The table below gives the surface energy and mean nearest-neighbour distance of 14 films with (0001) faces, calculated with PET-OMat-S in UPET.

```
crystal,crystal structure,film,surface energy (J/m²),mean nearest-neighbour distance (Å)
Si3N4(0001),P6_3/m,5.8 Å,2.61,1.668
Fe3Ni2(0001),R-3m,12.1 Å,2.22,2.379
Fe3Ge(0001),P6_3/mmc,4.2 Å,1.56,2.471
W3Mo(0001),R-3m,3.7 Å,3.22,2.481
WSi2(0001),P6_422,11.1 Å,1.62,2.518
Tc(0001),hcp,13.2 Å,2.15,2.597
TaGe2(0001),P6_222,9.0 Å,1.50,2.659
LiAg2(0001),P-3m1,20.4 Å,0.53,2.757
ScAu3(0001),P6_3/mmc,4.8 Å,0.91,2.790
LuAl3(0001),P6_3/mmc,9.2 Å,1.01,2.853
Ag2Au(0001),CdI2 type,21.7 Å,0.78,2.921
MgCd3(0001),P6_3/mmc,10.1 Å,0.35,3.104
Hf(0001),hcp,22.7 Å,1.84,3.110
Rb3As(0001),P6_3/mmc,5.4 Å,0.15,3.736
```

The surface energy ranges from 0.15 J/m² for Rb3As(0001) to 3.22 J/m² for W3Mo(0001). Crystals with a larger mean nearest-neighbour distance tend to have a lower surface energy. The trend does not hold for Hf(0001) and LiAg2(0001). Although Hf(0001) has a larger mean nearest-neighbour distance (3.110 Å versus 2.757 Å), its surface energy is higher, at 1.84 J/m² compared with 0.53 J/m². The mean nearest-neighbour distance of W3Mo(0001), 2.481 Å, is close to the 2.518 Å of WSi2(0001). Their values of the surface energy are well apart, 3.22 J/m² and 1.62 J/m².